Crystals that contain tantalum and their elastic constant C13, Young's modulus, elastic constant C44 and elastic constant C33

We calculate the elastic constant C13, Young's modulus, elastic constant C44 and elastic constant C33 of 13 crystals that contain tantalum with MACE-MPA-0 in MACE, and the following table reports the results.

<table>
<tr><th>crystal</th><th>structure</th><th>C13 (GPa)</th><th>Young's modulus (GPa)</th><th>C44 (GPa)</th><th>C33 (GPa)</th></tr>
<tr><td>TaNb3C4</td><td>R-3m</td><td>245</td><td>475.54</td><td>219.52</td><td>547.07</td></tr>
<tr><td>TaNbN</td><td>P4/nmm</td><td>228</td><td>205.36</td><td>49.10</td><td>495.37</td></tr>
<tr><td>HfTaNbN3</td><td>I4mm</td><td>207</td><td>303.20</td><td>73.72</td><td>507.10</td></tr>
<tr><td>HfTa3As2C2</td><td>P3m1</td><td>178</td><td>227.00</td><td>90.01</td><td>321.66</td></tr>
<tr><td>Ta3Ni3SiGe2</td><td>P-6</td><td>172</td><td>216.63</td><td>134.71</td><td>289.17</td></tr>
<tr><td>Ta5Mo3</td><td>P4/mmm</td><td>169</td><td>196.84</td><td>50.37</td><td>418.56</td></tr>
<tr><td>TaCrN</td><td>P4/nmm</td><td>168</td><td>318.87</td><td>108.09</td><td>339.40</td></tr>
<tr><td>TaNbMn2Ru4</td><td>R-3m</td><td>158</td><td>282.94</td><td>102.45</td><td>401.82</td></tr>
<tr><td>ScHfTaO6</td><td>P4_2nm</td><td>135</td><td>250.99</td><td>95.97</td><td>431.27</td></tr>
<tr><td>TaVWSi6</td><td>I4mm</td><td>120</td><td>349.37</td><td>147.83</td><td>521.56</td></tr>
<tr><td>TaNbAg2O6</td><td>P4/m</td><td>94</td><td>202.96</td><td>56.11</td><td>371.94</td></tr>
<tr><td>Ba2TaNbO6</td><td>P4/mmm</td><td>93</td><td>193.74</td><td>61.32</td><td>293.25</td></tr>
<tr><td>Ba2TaPbO6</td><td>P4/mmm</td><td>63</td><td>143.58</td><td>40.30</td><td>187.73</td></tr>
</table>

A higher Young's modulus tends to go with a higher elastic constant C44 in this table. HfTaNbN3 and Ta3Ni3SiGe2 depart from the trend. With a Young's modulus of 303.20 GPa, HfTaNbN3 exceeds Ta3Ni3SiGe2 (216.63 GPa), yet the elastic constant C44 of HfTaNbN3, 73.72 GPa, is lower than that of Ta3Ni3SiGe2, 134.71 GPa. Among these crystals, TaNb3C4 has the highest Young's modulus, 475.54 GPa, and Ba2TaPbO6 the lowest, 143.58 GPa. A mean Young's modulus of 197.82 GPa characterizes the 4 crystals that contain oxygen, compared with 286.19 GPa for the others.